### Table of volume per atom, band gap and density for crystals that contain hafnium

Calculated with PBE+D3(BJ) in the unnamed plane-wave code, the volume per atom, band gap and density of 12 crystals that contain hafnium are set out below. The mean atomic mass requires no calculation, being determined by the formula.

```
crystal	volume per atom (Å³)	mean atomic mass (u)	band gap (eV)	density (g/cm³)
ZrHf2TeSeS4 (Cm)	23.9	87.00	0.345	6.035
Zr2HfSe5S (Cm)	23.9	87.54	0.208	6.072
HfS2 (P6_3/mmc)	21.5	80.87	0.000	6.241
ZrHf3TeSe3S4 (Cm)	23.8	93.29	0.000	6.516
Hf4TeSeS6 (Pm)	23.5	92.74	0.000	6.548
HfSnSe4 (P3m1)	25.3	102.18	0.444	6.711
ZrHf2VSe8 (P-3m1)	22.9	94.24	0.000	6.834
Hf3Se5S (P31m)	23.9	106.93	0.364	7.427
HfO2 (CdI2 type)	14.1	70.16	4.482	8.248
HfPtTe2Se2 (Pm)	24.4	131.12	0.000	8.907
HfPtTe4 (P2/m)	27.1	147.33	0.000	9.042
HfO2 (fluorite)	10.9	70.16	3.784	10.712
```

At 27.1 Å³, the volume per atom of HfPtTe4 is the largest in the table. The volume per atom of HfO2 (fluorite), at 10.9 Å³, is the smallest. Crystals with a higher mean atomic mass tend to have a larger volume per atom as well. One departure from the tendency involves ZrHf2VSe8 and ZrHf2TeSeS4. Although ZrHf2VSe8 has the higher mean atomic mass of the two, at 94.24 u against 87.00 u, its volume per atom of 22.9 Å³ is smaller than the 23.9 Å³ of ZrHf2TeSeS4. Averaged over the 8 crystals that contain selenium, the volume per atom is 23.9 Å³. For the others the mean is 18.4 Å³.